## Density of states near the Fermi level and work function for a set of films with (100) faces that contain gallium

Below are the density of states near the Fermi level and work function for 16 films with (100) faces that contain gallium, calculated with PBE as implemented in CP2K. Before these calculations, all structures had been relaxed with PBEsol.

```
crystal          crystal structure                     film  DOS within 0.2 eV of the Fermi level (states/eV per atom)  work function (eV)
Ta5Ga9Cd6(100)                   –  10 Å, Cd at the surface                                                      0.601                 4.3
GaPt2Sb(100)                Pmn2_1                    7.6 Å                                                      0.392                 4.6
Ti2Ga3Si3(100)                   –   8 Å, Si at the surface                                                      0.450                 4.5
Hf2GaSi(100)                Pmn2_1                    3.7 Å                                                      1.107                 4.0
Ga4In(100)                  P4/nbm                    5.7 Å                                                      0.419                 4.2
Ti2Al3Ga3(100)                   –   8 Å, Al at the surface                                                      0.734                 4.5
MnGaNi2(100)                     –   8 Å, Mn at the surface                                                      0.707                 4.5
AlGa2Bi3(100)                I-4m2                    6.7 Å                                                      0.184                 4.4
Ti2Ga3Ge3(100)                   –   8 Å, Ge at the surface                                                      0.469                 4.2
Ga5W2(100)                  P4/mbm                    4.5 Å                                                      0.406                 4.3
Ta3Ga2(100)                 P4/mbm                   10.3 Å                                                      0.659                 4.5
TiGa3(100)                       –   8 Å, Ga at the surface                                                      0.723                 4.3
MnGa2Ni4Re(100)                  –   8 Å, Re at the surface                                                      0.959                 4.9
Ti2GaSeS2(100)                  C2                   14.1 Å                                                      0.541                 5.2
YGa3Pt(100)                  I-4m2                    4.1 Å                                                      0.720                 4.2
Ta5Ga9Pd6(100)                   –  10 Å, Pd at the surface                                                      0.724                 4.6
```

Of all the entries, Hf2GaSi(100) shows the highest density of states near the Fermi level (1.107 states/eV per atom) and AlGa2Bi3(100) the lowest (0.184 states/eV per atom). Sorting by work function tells little about the density of states near the Fermi level here, as the two do not appear to be related.